Calculated basal-plane Drude plasma energy and Debye temperature of crystals that contain nitrogen

The table below lists basal-plane Drude plasma energy and Debye temperature for 8 crystals that contain nitrogen. All values were calculated with PBE in VASP.

```
crystal  structure  basal-plane Drude plasma energy (eV)  elastic Debye temperature (K)
HfN      rock salt                                 9.112                         492.06
TiMoN2       P-6m2                                 3.908                         832.66
TaN          P-62m                                 3.193                         527.12
HfTiCN      P4/mmm                                 5.738                         659.24
Al2PN         R-3m                                 6.142                         524.53
TiN      rock salt                                 7.674                         907.66
TaMoN          R3m                                 4.558                         346.35
NbN        WC type                                 1.621                         762.69
```

In this set, the basal-plane Drude plasma energy spans 1.621 eV (NbN) to 9.112 eV (HfN). Across these crystals, the basal-plane Drude plasma energy gives little guide to the Debye temperature.